## Table of transverse speed of sound and elastic constant C33 for crystals of two elements

Using the unnamed code, the transverse speed of sound and elastic constant C33 of 10 crystals of two elements were calculated with PBEsol. The results are tabulated below.

```
crystal,structure,transverse speed of sound (km/s),C33 (GPa)
CuIr,P4/mmm,2.223,267.15
WGe2,P6_222,2.948,374.00
Th2Pd,I4/mcm,1.391,118.62
NbCu,NiAs type,2.095,240.09
Nb2P3,P-6m2,3.845,432.02
WN,WC type,3.344,747.85
GeO2,I-42d,2.208,47.87
CoGe2,I4/mcm,3.076,283.47
Th2Cu,I4/mcm,1.676,116.00
V2Ga,I4/mmm,3.617,264.81
```

Crystals with a higher transverse speed of sound mostly have a higher elastic constant C33 as well. One exception is given by V2Ga and WGe2, with values of transverse speed of sound of 3.617 km/s and 2.948 km/s and values of elastic constant C33 of 264.81 GPa and 374.00 GPa. Here the crystal with the higher transverse speed of sound, V2Ga, has the lower elastic constant C33.